## Crystals of space group R3: band gap and effective electron mass

The table lists band gap and effective electron mass for 7 crystals of space group R3. All values were calculated with LDA in GPAW. Structures were relaxed with PBE before these calculations.

| crystal | band gap (eV) | electron mass (mₑ) |
|---|---|---|
| AlGaIn2S6 | 0.47 | 0.08 |
| ZnCdSn2O6 | 0.89 | 0.15 |
| ScGaIn2O6 | 2.10 | 0.27 |
| AlBi3O6 | 2.23 | 1.53 |
| TaNbH2O6 | 2.36 | 0.70 |
| Na2TaNbO6 | 2.64 | 0.72 |
| YAl2GaO6 | 3.90 | 0.37 |

Effective electron mass and band gap tend to rise together. Where the effective electron mass is larger, the band gap is mostly larger. Compare AlBi3O6 with YAl2GaO6. AlBi3O6 has the larger effective electron mass (1.53 mₑ against 0.37 mₑ), but its band gap is smaller (2.23 eV against 3.90 eV).